For 15 crystals of space group C2/c, this entry gives density and volume per atom as obtained from PBEsol calculations in VASP 6.6.1. Unlike the other columns, the mean atomic mass requires no calculation beyond the formula.

```
crystal	density (g/cm³)	volume per atom (Å³)	mean atomic mass (u)
Mn2CrO4	5.106	10.49	32
Li2PbO3	6.968	10.69	45
ScAlInN3	5.874	10.78	38
ZrHf3O8	9.609	10.87	63
La2FeCoO6	7.321	11.08	49
MgTiO3	3.493	11.43	24
Hf4CN3	13.798	11.55	96
Sr2ScTaO6	6.354	12.99	50
Mg2Te3O8	4.958	14.41	43
Ba2TeO5	6.263	15.98	60
TiO2	2.704	16.35	27
KSbO2	4.313	18.56	48
LiNbSe3	5.320	21.02	67
Na3ICl2	2.885	25.60	44
Bi2Te3	8.004	33.23	160
```

Between TiO2, at 2.704 g/cm³, and Hf4CN3, at 13.798 g/cm³, lie all other densities of the table. Crystals with a higher mean atomic mass tend to have a higher density as well. KSbO2 runs against this tendency: its mean atomic mass of 48 u is higher than that of ScAlInN3 (38 u), yet its density, 4.313 g/cm³, is lower than the 5.874 g/cm³ of ScAlInN3. With more room per atom (18.56 Å³ compared with 10.78 Å³ for ScAlInN3), KSbO2 is less dense even though its atoms are heavier. Density is the mean atomic mass divided by the volume per atom, and here the volume wins.